Summary of density, effective electron mass and band gap for crystals that contain barium

The table below lists the density, effective electron mass and band gap of 6 crystals that contain barium, calculated at the WC level with Quantum ESPRESSO 7.5.

```
crystal     structure  density (g/cm³)  electron mass (mₑ)  band gap (eV)
BaTiO3            R3m              6.0                0.97            2.3
BaNaRePbO6      F-43m              7.9                0.84            2.0
Ba2S3          I4_1md              4.4                0.64            1.4
BaSrZrTiO6      F-43m              5.8                0.57            2.5
BaSrIN            R3m              5.4                0.53            1.5
K2BaGeO4          I-4              3.6                0.44            2.9
```

BaNaRePbO6 shows the highest density in the table, at 7.9 g/cm³, whilst K2BaGeO4 shows the lowest, at 3.6 g/cm³. There is a general tendency for the density to be higher where the effective electron mass is larger. This does not hold for every pair. BaTiO3 has the larger effective electron mass (0.97 mₑ against 0.84 mₑ for BaNaRePbO6), yet its density is lower: 6.0 g/cm³ against 7.9 g/cm³.